### Crystals of three elements: shear modulus, mean nearest-neighbour distance and longitudinal speed of sound

Here we look at 9 crystals of three elements. Their shear modulus, mean nearest-neighbour distance and longitudinal speed of sound were calculated with PBEsol in the unnamed code and are given in the table.

```
crystal   structure  shear modulus (GPa)  mean nearest-neighbour distance (Å)  longitudinal speed of sound (km/s)
ZnHgSe2      Pna2_1                19.68                                2.491                                 3.5
Sn3PbSe4      Pm-3m                30.33                                2.997                                 3.8
Al2CuAg        P3m1                30.51                                2.623                                 4.9
Pb2SeS         R-3m                31.41                                2.982                                 3.5
Al2PN        Pmn2_1                51.33                                2.018                                 8.2
NiCu2Pt      P4/mmm                70.08                                2.565                                 4.8
Fe2SiGe3       I4mm                93.14                                2.396                                 6.1
V3MoC2        P-3m1               140.33                                2.022                                 8.0
W4SiGe7        Imm2               152.52                                2.651                                 5.8
```

On the whole, the longitudinal speed of sound goes down as the mean nearest-neighbour distance goes up: where the mean nearest-neighbour distance is larger, the longitudinal speed of sound tends to be lower. Not every pair fits. W4SiGe7 has a mean nearest-neighbour distance of 2.651 Å and ZnHgSe2 one of 2.491 Å, so the mean nearest-neighbour distance of W4SiGe7 is larger, but the longitudinal speed of sound of W4SiGe7 is higher: 5.8 km/s, compared with 3.5 km/s for ZnHgSe2. If we split the table, the 3 crystals that contain selenium come to a mean longitudinal speed of sound of 3.6 km/s, compared with 6.3 km/s for the others.